The Poisson's ratio and Young's modulus given below for 18 crystals that contain oxygen come from calculations with MACE-MPA-0 in MACE.

```
crystal      structure  Poisson's ratio  Young's modulus (GPa)
Ba3HfSn2O9      P4/mmm             0.24                    216
TiWO5           Pmn2_1             0.32                    157
VInCd2O6          C2/m             0.32                    170
La2ZnMo3O10      I-4m2             0.33                    103
HfGeO4            Pmmm             0.28                    249
Y2O3             P-3m1             0.35                    127
MgZnCd2O4       Cmc2_1             0.37                     77
Ca2PbO4           Pbam             0.29                    133
BaCaTa2O6        Fm-3m             0.33                    180
TiSiGe2O8         Pmmn             0.24                    344
LaTaO4            P2/c             0.31                    151
Hf3Sn3O2         P-62m             0.31                    125
CeGd2O3          I-4m2             0.35                     67
Ba2TiSnO6        Fm-3m             0.23                    229
Ba3Zr2SnO9      P4/mmm             0.25                    209
LaYSc2O6         P-6m2             0.31                    161
LaAl2BiO6           R3             0.25                    228
LaNbSiGeO8       I-4m2             0.38                    101
```

LaNbSiGeO8 stands out with the highest Poisson's ratio, 0.38, whereas the lowest value, 0.23, is found for Ba2TiSnO6. As a rule, though not in every case, the crystals with a higher Young's modulus are those with a lower Poisson's ratio. BaCaTa2O6 and Ca2PbO4 go against this tendency: with a Young's modulus of 180 GPa, BaCaTa2O6 exceeds Ca2PbO4 (133 GPa) in this respect, yet its Poisson's ratio, 0.33, is higher than that of Ca2PbO4, 0.29. The mean Poisson's ratio is 0.26 among the 4 crystals that contain tin and 0.32 among those that do not.